The table lists the density of states near the Fermi level, density, mean nearest-neighbour distance and formation energy of 18 crystals that contain niobium. All values were calculated with PBEsol in GPAW 26.7.0.

| crystal | structure | DOS within 0.2 eV of the Fermi level (states/eV per atom) | density (g/cm³) | mean nearest-neighbour distance (Å) | formation energy (eV/atom) |
|---|---|---|---|---|---|
| NbW4C5 | P-6m2 | 0.26 | 14.1 | 2.19 | −0.25 |
| Hf2NbN3 | Immm | 0.31 | 12.2 | 2.22 | −1.68 |
| NbRu2 | cubic Laves | 1.20 | 10.8 | 2.67 | −0.02 |
| Sc2TaNbAg4 | Pmm2 | 1.14 | 9.3 | 2.88 | 0.10 |
| TaNbGa6 | C2/m | 0.17 | 9.2 | 2.68 | −0.31 |
| TaNbP2 | P-6m2 | 0.17 | 9.0 | 2.52 | −1.06 |
| NbAlCoRh | P4mm | 0.66 | 8.7 | 2.54 | −0.57 |
| NbPt2Te2Se4 | C2/m | 0.75 | 8.5 | 2.58 | −0.33 |
| ZrNb2 | I4/mmm | 1.48 | 8.1 | 2.83 | 0.04 |
| Nb2VN3 | P-6m2 | 0.15 | 7.8 | 2.15 | −1.30 |
| Y2HfNb | Pmm2 | 1.23 | 7.7 | 3.04 | 0.26 |
| NbMnC | I-4m2 | 0.71 | 7.4 | 1.99 | −0.08 |
| ZrNbC2 | Pmmn | 0.32 | 7.3 | 2.24 | −0.81 |
| NbMoSiC | Pmm2 | 0.47 | 7.1 | 2.29 | −0.15 |
| KLaHfNbO6 | F-43m | 0.25 | 6.8 | 2.17 | −3.00 |
| SrNbO3 | P4/mbm | 0.25 | 5.9 | 2.14 | −2.95 |
| NbSi2 | P6_422 | 0.39 | 5.7 | 2.57 | −0.66 |
| ZrTi2NbSi4 | Pm | 0.45 | 5.3 | 2.50 | −0.83 |

Crystals with a higher formation energy mostly have a higher density of states near the Fermi level as well. TaNbGa6 and ZrTi2NbSi4 break the pattern. The formation energy is −0.31 eV/atom for TaNbGa6 and −0.83 eV/atom for ZrTi2NbSi4. The density of states near the Fermi level is 0.17 states/eV per atom for TaNbGa6 and 0.45 states/eV per atom for ZrTi2NbSi4, so that of TaNbGa6 is lower. The lowest density of states near the Fermi level belongs to Nb2VN3 (0.15 states/eV per atom). The highest belongs to ZrNb2 (1.48 states/eV per atom).